For 9 crystals that contain strontium, the table gives the formation energy and mean nearest-neighbour distance as calculated with MACE-MPA-0. The calculations were run in MACE 0.3.16.

| crystal | formation energy (eV/atom) | mean nearest-neighbour distance (Å) |
|---|---|---|
| Sr3Ca (Cu3Au type) | 0.013 | 4.183 |
| Sr4BiSb (Cmcm) | −0.793 | 3.450 |
| SrIr2 (cubic Laves) | −0.266 | 2.897 |
| Sr2ZrHfS2O4 (I4/m) | −2.814 | 2.341 |
| Sr2ZrHfO6 (P2_1/c) | −3.481 | 2.192 |
| Sr2TaBiO6 (I4/m) | −2.679 | 2.166 |
| SrCaTaGaO6 (I-4) | −2.907 | 2.106 |
| SrCaZrTiO6 (P4/n) | −3.312 | 2.098 |
| SrTi2SnO6 (Amm2) | −2.899 | 1.983 |

The smallest mean nearest-neighbour distance belongs to SrTi2SnO6, at 1.983 Å. The largest belongs to Sr3Ca, at 4.183 Å. Looking down the columns, the crystals with the larger mean nearest-neighbour distance usually also have the higher formation energy. Sr2ZrHfO6 and SrTi2SnO6 go against this. The mean nearest-neighbour distance of Sr2ZrHfO6 is larger (2.192 Å against 1.983 Å), but its formation energy is lower than that of SrTi2SnO6 (−3.481 eV/atom against −2.899 eV/atom).